For 11 crystals that contain phosphorus, the table lists the mean nearest-neighbour distance, formation energy and density as computed with PET-OMat-S. I ran all calculations in UPET.

```
crystal               mean nearest-neighbour distance (Å)  formation energy (eV/atom)  density (g/cm³)
Ru8Ge2BP (I4mm)                                      2.29                       0.037             10.0
RuOsP4 (P2_1/c)                                      2.29                      -0.572              7.7
Co2Ni2AsP3 (Pmm2)                                    2.30                      -0.403              6.6
MnPBr (Pca2_1)                                       2.32                      -0.205              5.5
HfCo3P2 (P6/mmm)                                     2.35                      -0.670              9.4
ZnGeAsP (I2_12_12_1)                                 2.40                      -0.182              4.6
TiVP2 (Imm2)                                         2.43                      -0.906              4.6
YZnCuP2 (P3m1)                                       2.48                      -0.797              5.2
TaNb4P5 (R-3m)                                       2.51                      -0.556              7.1
LaRu2P2 (I4/mmm)                                     2.52                      -1.053              7.5
Ge2SnPbAs2P2 (Cm)                                    2.58                       0.079              6.3
```

I find no clear relation between the formation energy and the mean nearest-neighbour distance in this set. The mean formation energy is -0.022 eV/atom for the 3 crystals that contain germanium and -0.645 eV/atom for those that do not. The formation energy ranges from -1.053 eV/atom for LaRu2P2 to 0.079 eV/atom for Ge2SnPbAs2P2.

The calculations say nothing about whether each of these crystals can be produced, and some have so far only been described on paper.